### Table of formation energy and shear modulus for crystals that contain nitrogen

Calculations with PET-OMat-S+D3(BJ) in UPET gave the formation energy and shear modulus listed here for 7 crystals that contain nitrogen.

| crystal | structure | formation energy (eV/atom) | shear modulus (GPa) |
|---|---|---|---|
| Sc6AlInN8 | Pm | −1.707 | 139.9 |
| LaLu3N4 | Pm-3m | −1.798 | 117.5 |
| Sc2AlIn3N6 | P2/m | −0.769 | 110.4 |
| YAlIn2N4 | P1 | −0.764 | 51.0 |
| LuCuIN | P3m1 | −0.944 | 36.2 |
| ZrTi3N4Cl4 | Cmm2 | −1.775 | 35.0 |
| ZrSnN2Cl2 | C2/m | −1.200 | 16.2 |

No clear relation between shear modulus and formation energy showed up in this table. For shear modulus, the extremes were Sc6AlInN8 at 139.9 GPa and ZrSnN2Cl2 at 16.2 GPa. For the crystals that contain indium, 3 in all, the mean shear modulus came to 100.4 GPa. The others averaged 51.2 GPa.